# Calculated minimum optical phonon frequency and formation energy, crystals that contain cadmium

This entry records the minimum optical phonon frequency and formation energy of 16 crystals that contain cadmium. The values came from rev-vdW-DF2 calculations run in VASP 6.6.1.

```
crystal            min. optical phonon at Γ (cm⁻¹)  formation energy (eV/atom)
CdSnBiSb (Pmm2)                             −25.84                       0.048
CdPb2Br6 (P3m1)                              13.45                      −1.105
CdPb2Cl6 (P3m1)                              19.74                      −1.225
Cd3H4O5 (P-3m1)                              27.38                      −1.099
Cd2PI (P3m1)                                 31.60                      −0.296
CdPbBr4 (P2/m)                               32.10                      −1.101
CdPbCl4 (P2/m)                               34.55                      −1.229
Ga2Cd2O5 (P-3m1)                             37.27                      −1.504
Zn3CdCl8 (R-3m)                              47.98                      −1.224
Al2CdSnO6 (P-3m1)                            53.16                      −2.204
CdPbSeS (R3m)                                59.75                      −0.540
CdGeO2 (P4mm)                                77.72                      −0.968
CdGeSe (P3m1)                                87.16                      −0.087
CdFeO2 (P4/mmm)                              98.22                      −1.035
CdPbO2 (P4mm)                               105.51                      −1.029
CdCl2 (R-3m)                                126.89                      −1.227
```

The highest minimum optical phonon frequency in the table was found for CdCl2, at 126.89 cm⁻¹. The lowest minimum optical phonon frequency was that of CdSnBiSb, at −25.84 cm⁻¹. In this table, knowing the minimum optical phonon frequency of a crystal said little about its formation energy. Where the table gave a negative phonon frequency, that frequency was imaginary, and the structure was therefore not stable in this form.